Calculations with HLE17 in VASP provided the effective hole mass, effective electron mass and minimum direct gap for the 9 crystals that contain sulfur in the following table. With r2SCAN, the crystal structures had been relaxed prior to the calculations reported here.

```
crystal    structure  hole mass (mₑ)  electron mass (mₑ)  minimum direct gap (eV)
AuCSN            R3m            0.76               0.656                    2.868
Li2GaInS4        I-4            0.95               0.589                    3.348
Ca2MgS3        P-3m1            0.67               0.576                    4.056
K2GaInS4         I-4            1.16               0.565                    2.885
Na2GaInS4        I-4            0.97               0.446                    3.050
MgZnHgS3        P3m1            0.59               0.224                    1.776
Ga2CuAuS4        I-4            0.64               0.185                    1.247
In2CuAuS4        I-4            0.42               0.114                    0.586
GaInAu2S4        I-4            0.32               0.106                    0.546
```

On the whole, the minimum direct gap follows the effective electron mass, with a larger effective electron mass usually accompanied by a larger minimum direct gap. For AuCSN and Ca2MgS3, the tendency is reversed. Although AuCSN has the larger effective electron mass (0.656 mₑ against 0.576 mₑ), its minimum direct gap of 2.868 eV is smaller than that of Ca2MgS3, 4.056 eV. Of all entries, Ca2MgS3 has the largest minimum direct gap (4.056 eV) and GaInAu2S4 the smallest (0.546 eV). The minimum direct gap falls steadily along Li2GaInS4 3.348 eV, Na2GaInS4 3.050 eV, K2GaInS4 2.885 eV, where a single element is replaced by the next one down its group. Taking only the 4 crystals that contain gold, the mean minimum direct gap comes to 1.312 eV. The remaining crystals give 3.023 eV.